Computed values of minimum optical phonon frequency and maximum zone-centre phonon frequency without LO shift for crystals that contain yttrium

The table lists the minimum optical phonon frequency and maximum zone-centre phonon frequency without LO shift of 11 crystals that contain yttrium, as calculated with MACE-MPA-0 in MACE.

```
crystal	structure	min. optical phonon at Γ (cm⁻¹)	max. phonon at Γ, no LO shift (cm⁻¹)
YZrN2	R-3m	130.8	497
YScAl2N4	Pm	127.7	669
YScInN3	Imm2	118.5	508
LaLuY2O6	P3m1	61.6	555
La2Lu2Y2O9	P3m1	42.2	542
LaYMgO4	I4mm	-98.9	732
Y4AlN5	C2/m	-165.1	576
LuYAl2O6	I-42m	-196.0	788
Lu2YScO6	R32	-226.5	621
Y2ScAlN4	P4mm	-338.4	735
Y2Ta2O9	C2/m	-432.8	906
```

Among these crystals, the maximum zone-centre phonon frequency without LO shift of Y2Ta2O9 is the highest, at 906 cm⁻¹. That of YZrN2 is the lowest, at 497 cm⁻¹. On the whole, a higher minimum optical phonon frequency goes together with a lower maximum zone-centre phonon frequency without LO shift in this table.

One exception concerns YScAl2N4 and La2Lu2Y2O9. The minimum optical phonon frequency is higher for YScAl2N4 (127.7 cm⁻¹) than for La2Lu2Y2O9 (42.2 cm⁻¹), while the maximum zone-centre phonon frequency without LO shift of YScAl2N4, at 669 cm⁻¹, is higher than that of La2Lu2Y2O9, at 542 cm⁻¹. A further exception is LaYMgO4. Its minimum optical phonon frequency of -98.9 cm⁻¹ is higher than the -226.5 cm⁻¹ of Lu2YScO6, yet its maximum zone-centre phonon frequency without LO shift, 732 cm⁻¹, is higher than that of Lu2YScO6 (621 cm⁻¹). Negative values in the phonon table are to be read as imaginary frequencies. Where one occurs, the structure in this form is not stable.